Calculations with PBEsol in VASP 6.6.1 yield the effective electron mass and lattice parameter c of the 6 crystals of space group Pca2_1 that contain oxygen in the table.

```
crystal  electron mass (mₑ)  c (Å)
NaGeNO                0.334   5.04
ZnSnO3                0.148   5.26
MgSnO3                0.247   5.36
SnPbO3                0.583   5.36
LiGeNO                0.393   4.99
LiSnNO                0.274   5.34
```

In this table, the effective electron mass and the lattice parameter c show no clear connection.